**Lattice parameter a and Young's modulus of crystals of space group Cmcm**

Computed with PBE+D3(BJ) (unnamed code): lattice parameter a and Young's modulus for 6 crystals of space group Cmcm.

| crystal | a (Å) | Young's modulus (GPa) |
|---|---|---|
| SiPbO3 | 2.843 | 191.6 |
| PbGeO3 | 2.996 | 162.1 |
| AuO2 | 3.035 | 56.5 |
| SnPbO3 | 3.227 | 120.2 |
| HfTe5 | 3.957 | 32.1 |
| ZrTe5 | 3.970 | 30.9 |

The lattice parameter a and the Young's modulus tend to move in opposite directions: larger lattice parameter a, lower Young's modulus. SnPbO3 and AuO2 go against this: SnPbO3 has the larger lattice parameter a (3.227 Å vs 3.035 Å), yet its Young's modulus is higher (120.2 GPa vs 56.5 GPa).